For 11 yttrium vacancies in crystals that contain nitrogen the maximum shift of a host atom and outward shift of the neighbours were computed with PBEsol, using VASP, and the results are listed below.

| crystal | crystal structure | defect | max. shift of a host atom (Å) | mean outward shift of neighbours (Å) |
|---|---|---|---|---|
| Y2Sc2AlPN4 | Imm2 | Y vacancy (site 2 of 2), cell of 29 atoms | 0.513 | 0.148 |
| Y2Sc2InN5 | Cm | Y vacancy (site 2 of 2), cell of 29 atoms | 0.209 | 0.140 |
| Y2Sc3N5 | R-3m | Y vacancy, cell of 29 atoms | 0.175 | 0.169 |
| Y2Sc2AlN5 | R3m | Y vacancy (site 1 of 2), cell of 29 atoms | 0.171 | 0.163 |
| YScInN3 | P3m1 | Y vacancy, cell of 23 atoms | 0.163 | 0.136 |
| YInN2 | R-3m | Y vacancy, cell of 27 atoms | 0.162 | 0.160 |
| YScAl2N4 | P2/m | Y vacancy, cell of 31 atoms | 0.141 | 0.040 |
| YSc2N3 | P-3m1 | Y vacancy, cell of 23 atoms | 0.139 | 0.135 |
| YIn2N3 | P-3m1 | Y vacancy, cell of 23 atoms | 0.137 | 0.133 |
| YSc2InN4 | P2/m | Y vacancy, cell of 31 atoms | 0.121 | 0.109 |
| YIn3N4 | Pm-3m | Y vacancy, cell of 31 atoms | 0.065 | 0.065 |

The Y vacancy in Y2Sc2AlPN4 has the largest maximum shift of a host atom, at 0.513 Å, while the Y vacancy in YIn3N4 has the smallest, at 0.065 Å. Crystals with a larger outward shift of the neighbours tend to have a larger maximum shift of a host atom as well, though this is a tendency rather than a strict rule. The trend does not hold everywhere. The Y vacancy in Y2Sc3N5 has a larger outward shift of the neighbours than the Y vacancy in Y2Sc2AlPN4 (0.169 Å vs. 0.148 Å), and still its maximum shift of a host atom (0.175 Å) is smaller than that of the Y vacancy in Y2Sc2AlPN4 (0.513 Å). Splitting the table helps here: the 3 crystals that contain aluminium average 0.275 Å in maximum shift of a host atom, the others 0.146 Å.